## Films that contain aluminium and their calculated ionisation energy and mean nearest-neighbour distance

This entry collects the ionisation energy and mean nearest-neighbour distance of 15 films that contain aluminium. The values are results of PBE calculations performed with Quantum ESPRESSO.

| crystal | crystal structure | film | ionisation energy (eV) | mean nearest-neighbour distance (Å) |
|---|---|---|---|---|
| AlGaO3(11-20) | R3c | 7.4 Å | 7.04 | 1.858 |
| Al2O3(100) | C2/m | 17.4 Å | 6.83 | 1.803 |
| AlInO3(010) | Cc | 12.3 Å | 6.51 | 1.818 |
| YAlO3(11-20) | – | 11 Å, O at the surface | 6.46 | 1.951 |
| ScAlO3(11-20) | R3c | 5.1 Å | 6.40 | 1.877 |
| LiAlO2(001) | P4_12_12 | 7.9 Å | 6.27 | 1.767 |
| GaAlN2(010) | Pmc2_1 | 11.0 Å | 5.75 | 1.882 |
| AlN(10-10) | wurtzite | 13.6 Å | 5.64 | 1.861 |
| Al2InN3(110) | Cmc2_1 | 9.8 Å | 5.38 | 1.909 |
| AlAs(110) | zinc blende | 22.3 Å | 5.30 | 2.472 |
| LaAl2BiO6(100) | I-42m | 5.4 Å | 5.08 | 1.925 |
| AlInSbP(11-20) | P3m1 | 6.4 Å | 4.92 | 2.514 |
| HfAlN2F(11-20) | P-6m2 | 10.0 Å | 4.34 | 1.868 |
| CaAl2SiPb(11-20) | P3m1 | 4.3 Å | 4.25 | 2.659 |
| Sc2AlInN4(010) | C2/m | 4.8 Å | 3.82 | 2.030 |

In general, a larger mean nearest-neighbour distance is accompanied by a lower ionisation energy, though the relation is not strict. Compare YAlO3(11-20) and HfAlN2F(11-20): the mean nearest-neighbour distance is larger for YAlO3(11-20) (1.951 Å against 1.868 Å), whereas the ionisation energy of YAlO3(11-20) is higher (6.46 eV against 4.34 eV). This does not follow the tendency. YAlO3(11-20) and LaAl2BiO6(100) have nearly the same mean nearest-neighbour distance (1.951 Å and 1.925 Å) but clearly different values of ionisation energy (6.46 eV and 5.08 eV).